Calculated values of minimum direct gaps across crystals with the rutile structure

For 7 crystals with the rutile structure, the minimum direct gaps were calculated with GLLB-SC using GPAW 26.7.0, and the results are collected in the table below. All structures were first relaxed with LDA and then used unchanged in the calculations. The mean atomic mass in the table is not a calculated result but follows directly from the chemical formula.

| crystal | mean atomic mass (u) | minimum direct gap (eV) |
|---|---|---|
| CO2 | 15 | 3.129 |
| SiO2 | 20 | 8.973 |
| MgF2 | 21 | 13.016 |
| TiO2 | 27 | 3.873 |
| GeO2 | 35 | 3.814 |
| SnO2 | 50 | 3.343 |
| HfO2 | 70 | 7.087 |

Within this set, knowing the minimum direct gap of a crystal says little about its mean atomic mass. Of the crystals listed, MgF2 has the largest minimum direct gap (13.016 eV) and CO2 the smallest (3.129 eV).